For 9 films with (100) faces, we calculated the surface energy and mean nearest-neighbour distance with MACE-MPA-0+D3(BJ), using MACE, and the results are collected in the table below.

```json
[
  {"crystal": "ZnHg4Te5(100)", "crystal structure": "I-4m2", "film": "7.0 Å", "surface energy (J/m²)": 0.298, "mean nearest-neighbour distance (Å)": 2.749},
  {"crystal": "CsCuO(100)", "crystal structure": "Cmcm", "film": "5.9 Å", "surface energy (J/m²)": 0.303, "mean nearest-neighbour distance (Å)": 2.171},
  {"crystal": "GaPO4(100)", "crystal structure": "I-4", "film": "4.9 Å", "surface energy (J/m²)": 0.934, "mean nearest-neighbour distance (Å)": 1.589},
  {"crystal": "SrSnO3(100)", "crystal structure": "Pnma", "film": "8.7 Å", "surface energy (J/m²)": 1.448, "mean nearest-neighbour distance (Å)": 2.130},
  {"crystal": "BaSrZr2O6(100)", "crystal structure": "I-42m", "film": "11.8 Å", "surface energy (J/m²)": 1.314, "mean nearest-neighbour distance (Å)": 2.166},
  {"crystal": "Ca2PtO4(100)", "crystal structure": "Pbam", "film": "5.7 Å", "surface energy (J/m²)": 1.968, "mean nearest-neighbour distance (Å)": 2.092},
  {"crystal": "GaInTeS(100)", "crystal structure": "Pmn2_1", "film": "6.1 Å", "surface energy (J/m²)": 0.644, "mean nearest-neighbour distance (Å)": 2.569},
  {"crystal": "GaIn2AsP2(100)", "crystal structure": "Imm2", "film": "8.3 Å", "surface energy (J/m²)": 0.765, "mean nearest-neighbour distance (Å)": 2.432},
  {"crystal": "TaAlO4(100)", "crystal structure": "C2/m", "film": "11.6 Å", "surface energy (J/m²)": 1.597, "mean nearest-neighbour distance (Å)": 1.870}
]
```

The mean nearest-neighbour distance ranges from 1.589 Å for GaPO4(100) up to 2.749 Å for ZnHg4Te5(100). The mean nearest-neighbour distance and the surface energy largely run against each other, so a larger mean nearest-neighbour distance mostly comes with a lower surface energy. Compare SrSnO3(100) with GaPO4(100). The mean nearest-neighbour distance is larger for SrSnO3(100) (2.130 Å against 1.589 Å), but the surface energy of SrSnO3(100) is higher (1.448 J/m² against 0.934 J/m²). The mean nearest-neighbour distance of CsCuO(100) (2.171 Å) is close to that of BaSrZr2O6(100) (2.166 Å), whereas their surface energy is clearly different (0.303 J/m² and 1.314 J/m²).